For 9 crystals of space group P-3m1 that contain selenium, I give the density and volume per atom below. These are calculated values, obtained with r2SCAN as implemented in GPAW. The mean atomic mass needs no calculation. It is fixed by the formula.

| crystal | density (g/cm³) | volume per atom (Å³) | mean atomic mass (u) |
|---|---|---|---|
| SnPb2Te2Se | 7.50 | 32.011 | 144.55 |
| Ba2NbSbSe6 | 5.26 | 30.430 | 96.32 |
| Pb3Se2S | 7.91 | 28.396 | 135.27 |
| NaAu3Se2 | 7.89 | 27.085 | 128.64 |
| Ba3SeO2 | 5.58 | 25.930 | 87.16 |
| GeSn2Se3 | 5.99 | 25.273 | 91.16 |
| Ge3Te2Se | 6.14 | 24.892 | 92.01 |
| Sr3SeO2 | 4.88 | 21.201 | 62.30 |
| NaCu4Se4 | 5.60 | 19.529 | 65.90 |

Pb3Se2S has the highest density here (7.91 g/cm³), while Sr3SeO2 has the lowest (4.88 g/cm³). Crystals with a higher density mostly have a higher mean atomic mass as well, though not in every case. Compare GeSn2Se3 with Ba2NbSbSe6: GeSn2Se3 has the higher density (5.99 g/cm³ versus 5.26 g/cm³), but a mean atomic mass (91.16 u) that is lower than that of Ba2NbSbSe6 (96.32 u). The volume per atom explains the result. For Ba2NbSbSe6 it is 30.430 Å³, for GeSn2Se3 25.273 Å³, and this larger volume outweighs the heavier atoms of Ba2NbSbSe6, making Ba2NbSbSe6 the less dense of the two.